Below are Poisson's ratio, elastic constant C13 and elastic constant C11 of 11 crystals that contain scandium. All values were calculated with PET-OMat-S using UPET.

```
crystal    structure  Poisson's ratio  C13 (GPa)  C11 (GPa)
ScNbC2          R-3m            0.206        121        440
ScTaC2          R-3m            0.202        121        471
ScNbMnCo        P4mm            0.317         77        270
Y3Sc2InN6       P3m1            0.237         81        320
Sc2Ga8Cu      P4/mmm            0.313         55        114
Y4MgScOs2       R-3m            0.401         64        103
ScVC2           R-3m            0.219        130        416
ScAl2GaN4        I-4            0.295        134        237
Sc2SeS          R-3m            0.287         64        138
Y2Sc5N7         R-3m            0.197         82        363
Y6ScInN8        R-3m            0.230         78        311
```

ScAl2GaN4 has the highest elastic constant C13 in the table, 134 GPa, and Sc2Ga8Cu the lowest, 55 GPa. A higher elastic constant C13 tends to go with a higher elastic constant C11 in this set.

Counterexample: ScAl2GaN4, elastic constant C13 134 GPa, elastic constant C11 237 GPa, against Y2Sc5N7, elastic constant C13 82 GPa, elastic constant C11 363 GPa. The elastic constant C13 is higher for ScAl2GaN4, the elastic constant C11 lower. 3 entries contain carbon. Their elastic constant C13 averages 124 GPa, compared with 79 GPa for the others.